## Maximum atomic spin moment and gap between filled and empty levels of point defects in crystals that contain chlorine

Listed below are 6 point defects in crystals that contain chlorine with their maximum atomic spin moment and gap between filled and empty levels, as computed with r2SCAN+D3(BJ) in the unnamed code. The crystal structures were relaxed beforehand with PBE+D3(BJ), a different method from the one used for these values.

| crystal | crystal structure | defect | max. spin moment of an atom (μB) | gap between filled and empty levels (eV) |
|---|---|---|---|---|
| VBrCl | Cm | Br vacancy, cell of 35 atoms | 2.5 | 1.19 |
| Cd2BrCl3 | P3m1 | S-doped, cell of 24 atoms | 0.5 | 0.14 |
| HfNCl | R-3m | C-doped, +1.6% biaxial strain in the (0001) plane, cell of 24 atoms | 0.4 | 0.76 |
| Ta2Br5Cl3 | Cm | Br vacancy (site 2 of 3), cell of 29 atoms | 0.3 | 0.16 |
| Nb2Br5Cl3 | Cm | Cl vacancy (site 2 of 3), cell of 29 atoms | 0.1 | 0.00 |
| Zr2TiSnN4Cl4 | Fmm2 | Sb-doped, cell of 36 atoms | 0.1 | 0.11 |

A larger gap between filled and empty levels tends to accompany a larger maximum atomic spin moment, though not in every case. Although C-doped HfNCl has a larger gap between filled and empty levels than S-doped Cd2BrCl3 (0.76 eV and 0.14 eV), its maximum atomic spin moment of 0.4 μB is smaller than the 0.5 μB of S-doped Cd2BrCl3.